This table holds the volume per atom and density for 10 crystals that contain arsenic. None of it is measured: the numbers were computed with PBEsol, using GPAW 26.7.0. Keep in mind that the mean atomic mass is fixed by the formula and is not an output of the calculations.

| crystal | structure | volume per atom (Å³) | density (g/cm³) | mean atomic mass (u) |
|---|---|---|---|---|
| Bi2AsTe3 | P-3m1 | 29.844 | 8.1 | 145.95 |
| CoAs2 | Pa-3 | 15.275 | 7.6 | 69.59 |
| BaNi2As2 | I4/mmm | 19.448 | 6.9 | 80.91 |
| In4SbAs3 | Amm2 | 29.581 | 5.7 | 100.73 |
| GaB3SbAs3 | R3m | 16.866 | 5.5 | 56.08 |
| GaInAs2 | Cm | 25.450 | 5.5 | 83.60 |
| AlGaIn2SbAs3 | Cm | 26.896 | 5.2 | 84.11 |
| CuAsSe2 | I-42d | 23.897 | 5.1 | 74.10 |
| Al2In2Sb3As | Cmm2 | 29.887 | 5.0 | 90.48 |
| NaAs | P4/mmm | 19.764 | 4.1 | 48.96 |

The volume per atom ranges from 15.275 Å³ for CoAs2 up to 29.887 Å³ for Al2In2Sb3As. Crystals with a larger volume per atom tend to have a higher mean atomic mass as well, though this is a tendency and not a strict rule. For NaAs and CoAs2 the rule breaks down. The volume per atom is 19.764 Å³ for NaAs and 15.275 Å³ for CoAs2, while the mean atomic mass is 48.96 u for NaAs and 69.59 u for CoAs2, so the mean atomic mass of NaAs is lower. The volume per atom barely differs between Bi2AsTe3 (29.844 Å³) and Al2In2Sb3As (29.887 Å³). The mean atomic mass does: 145.95 u against 90.48 u. Averaged over the 4 crystals that contain indium, the volume per atom is 27.953 Å³, compared with 20.849 Å³ for the remaining ones.